The following table collects the calculated density of states near the Fermi level, work function and net spin moment per atom of 11 films with (110) faces. The calculations were carried out in SIESTA 5.4.2 at the LDA level. The crystal structures had previously been relaxed with PBE.

\begin{tabular}{lrrrrr}
\hline
crystal & crystal structure & film & DOS within 0.2 eV of the Fermi level (states/eV per atom) & work function (eV) & net moment per atom (μB) \\
\hline
Ti2CrN3(110) & I4/mmm & 6.3 Å & 0.300 & 3.5 & 0.421 \\
MnZn2Cu(110) & P4/mmm & 5.8 Å & 0.638 & 4.1 & 0.783 \\
AlFe2Sn(110) & – & 8 Å, Sn at the surface & 1.051 & 4.4 & 1.019 \\
Mn2RuSi(110) & F-43m & 4.1 Å & 0.923 & 4.4 & 2.017 \\
MnFeNi2(110) & P4/mmm & 3.7 Å & 1.010 & 4.5 & 2.036 \\
MnCrTe2(110) & P4/mmm & 5.7 Å & 0.653 & 4.5 & 2.153 \\
FeNi(110) & P4/nmm & 3.5 Å & 1.340 & 4.6 & 1.806 \\
TiAlFe2(110) & – & 8 Å, Ti at the surface & 1.112 & 4.7 & 0.298 \\
Al2CoNi(110) & P4/mmm & 4.1 Å & 0.803 & 4.8 & 0.000 \\
Fe2CoNi(110) & P4/mmm & 8.2 Å & 0.883 & 4.8 & 1.987 \\
Ni3Pt(110) & C2/m & 8.8 Å & 1.716 & 5.1 & 0.627 \\
\hline
\end{tabular}

The net spin moment per atom ranges from 0.000 μB for Al2CoNi(110) to 2.153 μB for MnCrTe2(110). A relation between the work function and the net spin moment per atom is not apparent from these data. A mean net spin moment per atom of 0.439 μB is found for the 3 crystals that contain aluminium, and one of 1.479 μB for the rest.